Using UPET at the PET-MAD-S 1.6 level, I obtained the density and volume per atom for 10 crystals that contain silver, as tabulated below.

```
crystal      structure  density (g/cm³)  volume per atom (Å³)
Ag3Sn            Fm-3m              9.7                 18.99
AgAu           WC type             14.4                 17.61
LuAg         CsCl type             10.8                 21.84
TiAg            P4/nmm              7.5                 17.23
CdAg             P-3m1              9.7                 18.95
LiAgF2          P4/mmm              4.8                 13.12
Zn3Ag             Imm2              8.4                 14.94
LaZnAg           P-6m2              7.3                 23.53
TaAg3       Cu3Au type             12.2                 17.21
CsRbAgSbI6        P4mm              4.6                 43.83
```

Sorting the crystals by volume per atom reveals no clear pattern in the density. To convert, I use the relation that density equals mean atomic mass over volume per atom. For masses in u and volumes in Å³, the factor 1.6605 gives the result in g/cm³. I find a similar volume per atom for TiAg and TaAg3, 17.23 Å³ against 17.21 Å³, while the density separates them clearly, 7.5 g/cm³ against 12.2 g/cm³.